### Crystals of space group C2/m that contain oxygen: bulk modulus, Debye temperature and density

The following table gathers 9 crystals of space group C2/m that contain oxygen. For each of them, the bulk modulus, Debye temperature and density were obtained by calculation with LDA in the unnamed code.

```
crystal     bulk modulus (GPa)  elastic Debye temperature (K)  density (g/cm³)
Ga3InCu4O8                 172                          442.9            6.551
NaCrO2                     144                          678.0            4.674
LaScO3                     148                          394.3            5.561
V2Mn2O7                    142                          495.7            4.240
HfCd2SnO6                  200                          387.5            8.537
HfSnPb2O6                  179                          388.3           10.136
LiCrO2                     147                          718.4            4.684
CrAuO2                     196                          352.4           10.482
V2Cd2O7                    104                          341.8            4.947
```

As a broad tendency, the crystals with the higher density are also those with the higher bulk modulus, but the tendency admits exceptions. Exceptions exist, and V2Cd2O7 and NaCrO2 provide one. Although V2Cd2O7 has the higher density of the two, 4.947 g/cm³ against 4.674 g/cm³, its bulk modulus of 104 GPa is lower than that of NaCrO2, 144 GPa. Of all the crystals in the table, CrAuO2 has the highest density, 10.482 g/cm³, and V2Mn2O7 the lowest, 4.240 g/cm³.